### Fermi velocity and density of states near the Fermi level of crystals that contain oxygen

The table below lists the Fermi velocity and density of states near the Fermi level of 8 crystals that contain oxygen, calculated with PBE in FLEUR. The structures used here had been relaxed beforehand with r2SCAN. The mean atomic mass needed no calculation beyond the formula.

```
crystal    structure  mean Fermi velocity (×10⁵ m/s)  mean atomic mass (u)  DOS within 0.2 eV of the Fermi level (states/eV per atom)
NaMoSO           R3m                            4.47                 41.75                                                      0.415
PdO         wurtzite                            2.95                 61.21                                                      0.604
CoO        rock salt                            1.12                 37.47                                                      2.001
In2TeO          R-3m                            5.13                 93.31                                                      0.325
AlWCO           P3m1                            3.16                 59.71                                                      0.435
V2O             C222                            1.88                 39.29                                                      0.876
PdO      zinc blende                            2.94                 61.21                                                      1.661
PdO        rock salt                            6.47                 61.21                                                      0.638
```

The density of states near the Fermi level was highest for CoO (2.001 states/eV per atom) and lowest for In2TeO (0.325 states/eV per atom). There was a general trend in the table for the density of states near the Fermi level to be lower when the Fermi velocity was higher. Comparing PdO (rock salt) with NaMoSO gave an exception. PdO (rock salt) had a higher Fermi velocity, 6.47 ×10⁵ m/s against 4.47 ×10⁵ m/s, and still a density of states near the Fermi level that was higher, 0.638 states/eV per atom against 0.415 states/eV per atom.